The following table gives mean nearest-neighbour distance, density and density of states near the Fermi level for 9 crystals of two elements. The values were obtained from r2SCAN calculations performed with VASP.

```
crystal,structure,mean nearest-neighbour distance (Å),density (g/cm³),DOS within 0.2 eV of the Fermi level (states/eV per atom)
Bi2Se3,R-3m,2.905,7.87,0.193
HfSi2,Cmcm,2.553,8.03,0.222
AlPt2,P6_3/mmc,2.577,15.65,0.299
Cu2Pt,P-3m1,2.552,13.67,0.334
NiCu9,P-6m2,2.509,9.22,0.381
TiAu2,I4/mmm,2.810,14.47,0.457
TiAl3,Cu3Au type,2.796,3.46,0.544
Hf3Pt,P6_3/mmc,2.897,15.51,0.901
NiPd,CsCl type,2.563,10.57,0.935
```

Of all entries, the density is highest for AlPt2, at 15.65 g/cm³, and lowest for TiAl3, at 3.46 g/cm³. Within this set, the density of states near the Fermi level shows no consistent dependence on the density. Of the crystals listed, 3 contain platinum. Their mean density is 14.94 g/cm³, while that of the others is 8.94 g/cm³.